Calculated minimum optical phonon frequency, elastic constant C12, elastic constant C13 and elastic constant C11 for crystals of space group P4/mmm that contain nickel

For 11 crystals of space group P4/mmm that contain nickel we calculated the minimum optical phonon frequency, elastic constant C12, elastic constant C13 and elastic constant C11 with SevenNet-l3i5, using SevenNet, and the results are collected in the table below.

<table>
<tr><th>crystal</th><th>min. optical phonon at Γ (cm⁻¹)</th><th>C12 (GPa)</th><th>C13 (GPa)</th><th>C11 (GPa)</th></tr>
<tr><td>Co2NiRu3</td><td>114.8</td><td>214.01</td><td>257.94</td><td>221.35</td></tr>
<tr><td>CoNi6Pt</td><td>107.0</td><td>195.56</td><td>199.53</td><td>302.74</td></tr>
<tr><td>FeNi6Pt</td><td>105.2</td><td>191.87</td><td>187.84</td><td>289.33</td></tr>
<tr><td>FeCoNi6</td><td>145.3</td><td>166.72</td><td>171.29</td><td>270.10</td></tr>
<tr><td>MnCoNi6</td><td>144.5</td><td>146.10</td><td>147.45</td><td>249.38</td></tr>
<tr><td>Ni7Au</td><td>104.3</td><td>129.47</td><td>177.61</td><td>285.26</td></tr>
<tr><td>Al8NiCuW2</td><td>64.9</td><td>108.55</td><td>79.23</td><td>146.39</td></tr>
<tr><td>Ta2Al8NiCu</td><td>49.6</td><td>106.26</td><td>94.56</td><td>139.08</td></tr>
<tr><td>Co2NiCu3</td><td>98.6</td><td>95.17</td><td>156.82</td><td>295.19</td></tr>
<tr><td>Al8CoNi3</td><td>68.9</td><td>85.56</td><td>88.78</td><td>147.13</td></tr>
<tr><td>Sr2Ni2O5</td><td>93.4</td><td>50.42</td><td>54.86</td><td>188.01</td></tr>
</table>

At one end of the range sits FeCoNi6, whose minimum optical phonon frequency is 145.3 cm⁻¹, and at the other end sits Ta2Al8NiCu, with 49.6 cm⁻¹. The minimum optical phonon frequency tends to follow the elastic constant C12, being higher for most crystals whose elastic constant C12 is higher. A counterexample is Ta2Al8NiCu, whose elastic constant C12 (106.26 GPa) is higher than that of Sr2Ni2O5 (50.42 GPa) but whose minimum optical phonon frequency (49.6 cm⁻¹) is lower than the value for Sr2Ni2O5 (93.4 cm⁻¹). The 3 crystals that contain aluminium have a mean minimum optical phonon frequency of 61.1 cm⁻¹, compared with 114.1 cm⁻¹ for the others.